### Calculated surface energy and mean nearest-neighbour distance of films with (10-10) faces that contain oxygen

The table below lists the surface energy and mean nearest-neighbour distance of 14 films with (10-10) faces that contain oxygen, as calculated with SevenNet-l3i5 in SevenNet.

\begin{tabular}{lrrrr}
\hline
crystal & crystal structure & film & surface energy (J/m²) & mean nearest-neighbour distance (Å) \\
\hline
InCuO2(10-10) & R-3m & 5.8 Å & 1.1 & 1.8857 \\
ScAl2InO6(10-10) & P-3m1 & 8.4 Å & 1.0 & 1.9097 \\
MgO(10-10) & wurtzite & 8.6 Å & 1.2 & 1.9355 \\
ZnO(10-10) & wurtzite & 11.4 Å & 0.9 & 1.9485 \\
ScGa2InO6(10-10) & P-3m1 & 8.6 Å & 0.9 & 1.9717 \\
GaInO3(10-10) & P6\_3/mmc & 8.6 Å & 0.9 & 1.9861 \\
MgZnO2(10-10) & R-3m & 3.5 Å & 1.4 & 1.9949 \\
Ti6NO(10-10) & P-31c & 8.9 Å & 1.1 & 2.0333 \\
InAuO2(10-10) & R-3m & 3.8 Å & 1.0 & 2.0374 \\
Sc2CO(10-10) & R-3m & 4.6 Å & 2.0 & 2.0623 \\
InAgO2(10-10) & R-3m & 4.8 Å & 1.2 & 2.0714 \\
Ti2O(10-10) & CdI2 type & 7.7 Å & 1.5 & 2.0795 \\
Ce2ZrO6(10-10) & P-3m1 & 6.6 Å & 1.0 & 2.1267 \\
LaYO3(10-10) & R32 & 3.5 Å & 0.6 & 2.1867 \\
\hline
\end{tabular}

At 2.1867 Å, the mean nearest-neighbour distance of LaYO3(10-10) is the largest in this set. That of InCuO2(10-10), at 1.8857 Å, is the smallest. The surface energy and the mean nearest-neighbour distance of these crystals do not appear to be related in any clear way.